Films that contain iron: calculated net spin moment per atom and surface energy

Calculations with PBEsol, carried out in GPAW 26.7.0, provide the net spin moment per atom and surface energy of the 8 films that contain iron listed below.

```
crystal         crystal structure    film  net moment per atom (μB)  surface energy (J/m²)
Fe3Ni2Pt(100)                C2/m   3.8 Å                       1.7                   2.61
FeNiPt2(110)                 Pmmm   6.5 Å                       1.1                   2.03
Fe3Ge2(11-20)               P-6m2   7.9 Å                       1.1                   1.82
Fe2As(001)                 P4/nmm  11.6 Å                       1.1                   1.06
CrFeSb2(10-10)              P-3m1  10.2 Å                       1.0                   1.34
FeMo2(11-20)            CdI2 type   6.5 Å                       0.8                   2.91
AlFe(110)               CsCl type   8.3 Å                       0.7                   2.21
Ta2FeO6(100)             P4_2/mnm   9.6 Å                       0.4                   1.13
```

At 1.7 μB, the net spin moment per atom of Fe3Ni2Pt(100) is the largest in this set. That of Ta2FeO6(100), at 0.4 μB, is the smallest. From these data, no systematic connection between net spin moment per atom and surface energy can be identified.